## Calculated change in volume per atom and distance to the site's neighbours for point defects in crystals that contain nitrogen

We calculated the change in volume per atom and distance to the site's neighbours of 14 point defects in crystals that contain nitrogen with PET-OMAD-S, using UPET 0.3.1. The table shows the results.

```
crystal,crystal structure,defect,change in volume (%),mean distance to neighbours (Å)
Zr2InN,P6_3/mmc,"Ge-doped, cell of 32 atoms",-1.20,3.13
Zr3HfCN3,I4mm,16.7% O,0.18,2.35
TiNb3C2N2,P3m1,16.7% Hf,1.38,2.29
ZrHf2TiN4,P2/m,"Nb-doped, cell of 32 atoms",0.61,2.26
ZrHf6N7,C2/m,14.3% C,1.06,2.25
Zr3HfTiN5,R3m,"Mo-doped, cell of 40 atoms",-0.69,2.24
ZrN,NiAs type,"Ti-doped, cell of 36 atoms",-1.08,2.22
ScN,rock salt,12.5% Hf,0.03,2.21
NbW2CN2,Cm,25% Ta,0.01,2.20
TiN,rock salt,12.5% Nb,1.71,2.15
RuWN,P4/nmm,25% C,0.54,2.13
AlGa2N3,Immm,6.67% C,0.72,2.08
Ge2SiN4,Pm,16.7% Sb,2.20,1.99
Ga2InN3,Cmc2_1,25% Si,-2.41,1.82
```

The change in volume per atom of Ge2SiN4 with 16.7% Sb, 2.20 %, is the largest value in the table, and that of Ga2InN3 with 25% Si, -2.41 %, is the smallest. The change in volume per atom does not follow the distance to the site's neighbours in any clear way for these crystals. ZrHf6N7 with 14.3% C and Ti-doped ZrN have nearly the same distance to the site's neighbours (2.25 Å and 2.22 Å) but clearly different changes in volume per atom (1.06 % and -1.08 %).